The band gap, elastic constant C13 and elastic constant C44 given below were computed for 8 crystals of space group R3m at the PBEsol level, with VASP used for all runs.

\begin{tabular}{lrrr}
\hline
crystal & band gap (eV) & C13 (GPa) & C44 (GPa) \\
\hline
Si7Ge & 0.420 & 42 & 54.9 \\
MgSnSeS & 0.358 & 47 & 39.3 \\
VAlC2 & 0.829 & 107 & 52.6 \\
Al3GaSb2As2 & 0.000 & 32 & 29.1 \\
AlInSbP & 0.000 & 33 & 25.3 \\
CaLi4MgSi2 & 0.000 & 25 & 21.6 \\
Zn3Cd2Te2S3 & 0.000 & 37 & 16.3 \\
Al5SbAs4 & 0.502 & 36 & 31.9 \\
\hline
\end{tabular}

A larger band gap mostly goes together with a higher elastic constant C44 in this table. A counterexample is given by VAlC2 and Si7Ge. Although VAlC2 has the larger band gap (0.829 eV against 0.420 eV), a lower elastic constant C44 is obtained for it (52.6 GPa against 54.9 GPa).